For 13 crystals of the Cu3Au type we computed the mean nearest-neighbour distance and density of states near the Fermi level at the LDA level in VASP 6.6.1. The results are given in the following table.

```
crystal	mean nearest-neighbour distance (Å)	DOS within 0.2 eV of the Fermi level (states/eV per atom)
Ag3Sb	2.9400	0.3
ScAl3	2.8546	0.3
NbRh3	2.7085	0.5
HfRu3	2.7390	1.1
AlNi3	2.4638	1.0
V3Au	2.6817	1.6
Nb3Ge	2.8473	0.9
LiAl3	2.8079	0.3
MgPd3	2.7357	0.9
Ni3Pt	2.5220	1.8
CaPb3	3.3961	0.3
ScPd3	2.7639	0.7
Ni3Ge	2.4730	0.6
```

Looking at the mean nearest-neighbour distance, CaPb3 comes out on top with 3.3961 Å, and AlNi3 comes last with 2.4638 Å. There is a tendency for a higher density of states near the Fermi level to come with a smaller mean nearest-neighbour distance, with some exceptions. One exception is HfRu3 compared with Ni3Ge: HfRu3 has the higher density of states near the Fermi level of the two (1.1 states/eV per atom against 0.6 states/eV per atom), yet its mean nearest-neighbour distance is larger (2.7390 Å against 2.4730 Å).